Crystals of three elements: density, maximum zone-centre phonon frequency without LO shift and formation energy

For 8 crystals of three elements, the table gives the density, maximum zone-centre phonon frequency without LO shift and formation energy as calculated with PET-MAD-S 1.6 in UPET 0.3.1.

```
crystal   structure  density (g/cm³)  max. phonon at Γ, no LO shift (cm⁻¹)  formation energy (eV/atom)
Na2PtSi2      P-3m1            3.423                                659.54                      0.0382
HfVSi2       P2_1/m            7.920                                456.40                     −0.5924
Al4SbAs3       Amm2            3.847                                369.89                     −0.4938
IrSiGe     P6_3/mmc           11.122                                282.64                      0.5800
SrHfSb6          Cm            7.190                                192.57                     −0.2384
ScAg2Au     Heusler           10.524                                192.39                     −0.2841
CuAu2Sn      P2_1/m           13.408                                175.25                      0.0107
InAgAu2       F-43m           13.761                                121.86                     −0.0635
```

The maximum zone-centre phonon frequency without LO shift is highest for Na2PtSi2 and lowest for InAgAu2: 659.54 cm⁻¹ against 121.86 cm⁻¹. The density and the maximum zone-centre phonon frequency without LO shift mostly move in opposite directions in this table. HfVSi2 and Al4SbAs3 break the tendency. The density is higher for HfVSi2 (7.920 g/cm³, against 3.847 g/cm³), while the maximum zone-centre phonon frequency without LO shift is higher for HfVSi2 (456.40 cm⁻¹, against 369.89 cm⁻¹).